A table of crystals of space group I4/mmm with their volume per atom, maximum zone-centre phonon frequency without LO shift and minimum optical phonon frequency

Below are 8 crystals of space group I4/mmm. Their volume per atom, maximum zone-centre phonon frequency without LO shift and minimum optical phonon frequency come from SevenNet-l3i5 calculations carried out in SevenNet.

```
crystal        volume per atom (Å³)  max. phonon at Γ, no LO shift (cm⁻¹)  min. optical phonon at Γ (cm⁻¹)
Ca2ZrO4                       14.89                                631.92                          -139.41
HfAu2                         18.82                                132.79                            85.05
Lu2MgO4                       11.74                                893.71                          -148.97
LiLaTi4Pb2O12                 12.16                                816.72                          -195.20
Ge2BC2                        11.21                               1829.82                          -387.93
MgSc2O4                       11.26                                870.80                          -211.92
VPb2O4                        14.20                                508.83                          -113.18
Sr4Bi2O                       32.42                                278.41                          -115.42
```

Of all entries, Sr4Bi2O has the largest volume per atom (32.42 Å³) and Ge2BC2 has the smallest (11.21 Å³). The volume per atom and the maximum zone-centre phonon frequency without LO shift tend to move in opposite directions: a larger volume per atom usually means a lower maximum zone-centre phonon frequency without LO shift. Ca2ZrO4 and VPb2O4 go against this tendency: Ca2ZrO4 has the larger volume per atom (14.89 Å³ against 14.20 Å³), yet its maximum zone-centre phonon frequency without LO shift, 631.92 cm⁻¹, is higher than that of VPb2O4, 508.83 cm⁻¹. With volumes per atom of 11.21 Å³ and 11.26 Å³, Ge2BC2 and MgSc2O4 are almost equal in this respect. Their maximum zone-centre phonon frequencies without LO shift, 1829.82 cm⁻¹ and 870.80 cm⁻¹, are not.

Negative numbers in the phonon table are not real frequencies but imaginary ones. Their presence shows that the crystal is unstable in this form.